**A table of crystals of space group Pnnm that contain sulfur and their band gaps**

We calculated the band gaps for 6 crystals of space group Pnnm that contain sulfur with PBE in FLEUR MaX-R8.1, and the results are listed below. The crystal structures themselves come from an earlier relaxation with PBEsol, a separate method. The mean atomic mass is worked out from the formula, not from the calculations.

```
crystal  band gap (eV)  mean atomic mass (u)
LiCuS2           0.424                  33.7
RuS2             0.695                  55.1
InS              0.912                  73.4
TaS2             0.000                  81.7
IrS2             0.000                  85.4
PtS2             0.000                  86.4
```

The mean atomic mass and the band gap tend to move in opposite directions: where the mean atomic mass is higher, the band gap is mostly smaller. The trend is not followed by InS and LiCuS2. The mean atomic mass of InS is higher (73.4 u, against 33.7 u for LiCuS2), while the band gap of InS, at 0.912 eV, is larger than the 0.424 eV of LiCuS2.